Below you will find 10 crystals of three elements, together with their band gap, density of states near the Fermi level and mean nearest-neighbour distance. These numbers were calculated using CP2K and PBE+D3. Only the mean atomic mass column was not calculated in this way: it is taken from the formula.

```
crystal	band gap (eV)	DOS within 0.2 eV of the Fermi level (states/eV per atom)	mean atomic mass (u)	mean nearest-neighbour distance (Å)
Ga4SbAs5 (Cm)	0.000	0.11	77.5	2.503
Cu2IN (C2)	0.000	0.72	67.0	2.055
InBP2 (R3m)	0.000	0.06	46.9	2.129
Si2GeC (R3m)	0.000	0.09	35.2	2.048
AlAuBr4 (R-3m)	0.000	1.00	90.6	2.733
La2InCu2 (P4/mbm)	0.000	0.77	103.9	2.848
Si2GeC (Cm)	0.000	0.12	35.2	2.045
Cd3AsP (P-6m2)	0.000	0.11	88.6	2.610
SiGe2C (P-4m2)	0.000	0.05	46.3	2.165
MgAuSn (half-Heusler)	0.000	0.33	113.3	2.809
```

The mean nearest-neighbour distance ranges from 2.045 Å for Si2GeC (Cm) up to 2.848 Å for La2InCu2. As a rule, crystals with a larger mean nearest-neighbour distance also have a higher mean atomic mass, though there are exceptions.

Not every pair follows this. The mean atomic mass of SiGe2C (46.3 u) is lower than that of Cu2IN (67.0 u), even though SiGe2C has a larger mean nearest-neighbour distance, 2.165 Å against 2.055 Å. Compare Cu2IN with Si2GeC (Cm). Their mean nearest-neighbour distance is almost identical, at 2.055 Å and 2.045 Å, yet the mean atomic mass is 67.0 u for Cu2IN and 35.2 u for Si2GeC (Cm).